The table lists the work function and density of states near the Fermi level of 9 films with (11-20) faces, all calculated with PBEsol in GPAW. The crystal structures had been relaxed with r2SCAN before these calculations.

\begin{tabular}{lrrrr}
\hline
crystal & crystal structure & film & work function (eV) & DOS within 0.2 eV of the Fermi level (states/eV per atom) \\
\hline
GePb2C(11-20) & R3m & 6.1 Å & 3.2 & 0.3 \\
MoSiC2(11-20) & P3m1 & 9.3 Å & 4.6 & 0.4 \\
Sc2BiP(11-20) & P6\_3/mmc & 9.4 Å & 4.1 & 0.7 \\
MoB2(11-20) & P6/mmm & 7.5 Å & 5.4 & 0.7 \\
Ag2O(11-20) & CdI2 type & 6.2 Å & 5.0 & 0.8 \\
VSi2(11-20) & P6\_222 & 5.3 Å & 4.4 & 0.8 \\
HfSe(11-20) & WC type & 3.5 Å & 4.2 & 1.3 \\
Zr2S(11-20) & CdI2 type & 3.5 Å & 3.8 & 1.6 \\
V6Mo(11-20) & R-3 & 5.6 Å & 4.2 & 1.7 \\
\hline
\end{tabular}

We find no clear link between the work function and the density of states near the Fermi level for this set of crystals. No crystal in the table exceeds the density of states near the Fermi level of V6Mo(11-20), and none falls below that of GePb2C(11-20).